### Calculated work function and density of states near the Fermi level of films that contain platinum

Using VASP, we computed the work function and density of states near the Fermi level of 8 films that contain platinum at the optB88-vdW level. The results are listed in the table. Prior to these calculations, the crystal structures were relaxed with PBE.

```
crystal,crystal structure,film,work function (eV),DOS within 0.2 eV of the Fermi level (states/eV per atom)
Ni3AuPt(100),–,"8 Å, Au at the surface",5.308,1.593
MnNi3Pt(100),–,"8 Å, Mn at the surface",4.534,1.199
CuPt(11-20),WC type,8.2 Å,5.250,0.821
PtSi(001),Pnma,6.0 Å,4.938,0.535
Pt2SiGe(100),Pmn2_1,7.3 Å,5.012,0.446
Pt4Si2GePb(010),–,"12 Å, Pb at the surface",4.351,0.429
AlPt(110),CsCl type,6.6 Å,4.889,0.370
LuPtBi(110),half-Heusler,11.8 Å,4.066,0.210
```

The highest density of states near the Fermi level in the table belongs to Ni3AuPt(100) (1.593 states/eV per atom) and the lowest density of states near the Fermi level to LuPtBi(110) (0.210 states/eV per atom). The density of states near the Fermi level and the work function are positively correlated: where the density of states near the Fermi level is higher, the work function is usually larger too. For MnNi3Pt(100) and Pt2SiGe(100) the trend is reversed: MnNi3Pt(100) has the higher density of states near the Fermi level of the two (1.199 states/eV per atom against 0.446 states/eV per atom), while its work function is smaller (4.534 eV against 5.012 eV).